A worked example: densities of states near the Fermi level in crystals of two elements

We calculated the densities of states near the Fermi level of 12 crystals of two elements with WC, running the calculations in Elk. The table gathers the results. The geometry of each crystal comes from an earlier relaxation with LDA, a separate method. The mean atomic mass was not calculated in the usual sense. You can get it from the formula alone.

```
crystal              DOS within 0.2 eV of the Fermi level (states/eV per atom)  mean atomic mass (u)
ZrSi2 (Fddd)                                                              0.33                  49.1
NbN (WC type)                                                             0.12                  53.5
TaN (WC type)                                                             0.04                  97.5
MgAg2 (Immm)                                                              0.29                  80.0
TaN (P-62m)                                                               0.09                  97.5
VRu (CsCl type)                                                           1.47                  76.0
TaN (NiAs type)                                                           0.26                  97.5
Li2Mg (cubic Laves)                                                       0.52                  12.7
TaN (wurtzite)                                                            0.21                  97.5
TiSi2 (Fddd)                                                              0.36                  34.7
HfSi2 (Fddd)                                                              0.29                  78.2
CaLi2 (cubic Laves)                                                       0.83                  18.0
```

As a rough rule, crystals with a higher mean atomic mass tend to have a lower density of states near the Fermi level. MgAg2 and NbN run against this tendency. MgAg2 has the higher mean atomic mass of the two (80.0 u and 53.5 u), while its density of states near the Fermi level is higher (0.29 states/eV per atom and 0.12 states/eV per atom).